Calculated density of states near the Fermi level and distance to the site's neighbours for niobium-doped crystals that contain tungsten

Here we have 10 niobium-doped crystals that contain tungsten, and the table gives their density of states near the Fermi level and distance to the site's neighbours as we calculate them with PBEsol in the unnamed code.

| crystal | crystal structure | defect | DOS within 0.4 eV of the Fermi level (states/eV per atom) | mean distance to neighbours (Å) |
|---|---|---|---|---|
| Ta15W | Pm-3m | Nb-doped, cell of 32 atoms | 1.221 | 2.8547 |
| TiWSiGe | Pmm2 | Nb-doped, cell of 32 atoms | 0.481 | 2.8181 |
| W2B | I4/mcm | Nb-doped, cell of 24 atoms | 0.536 | 2.7696 |
| W4Mo | R-3m | Nb-doped, cell of 35 atoms | 0.502 | 2.7440 |
| Ir3W | P6_3/mmc | Nb-doped, cell of 24 atoms | 0.517 | 2.7424 |
| WMo2 | C2/m | Nb-doped, cell of 36 atoms | 0.565 | 2.7341 |
| WSi2 | I4/mmm | Nb-doped, cell of 48 atoms | 0.181 | 2.6730 |
| TaWSi4 | Cmmm | Nb-doped, cell of 36 atoms | 0.253 | 2.6426 |
| TaWS4 | – | Nb-doped, sheet, cell of 36 atoms | 0.410 | 2.4474 |
| Hf2WMoO10 | Cm | Nb-doped, cell of 28 atoms | 0.055 | 2.0038 |

Of all these crystals, Nb-doped Hf2WMoO10 shows the smallest distance to the site's neighbours at 2.0038 Å, while Nb-doped Ta15W reaches 2.8547 Å, the largest distance to the site's neighbours here. If we compare any two crystals, the one with the larger distance to the site's neighbours most often has the higher density of states near the Fermi level as well. One exception shows up with Nb-doped TiWSiGe and Nb-doped WMo2: Nb-doped TiWSiGe has the larger distance to the site's neighbours (2.8181 Å against 2.7341 Å), and still its density of states near the Fermi level is lower, 0.481 states/eV per atom against 0.565 states/eV per atom.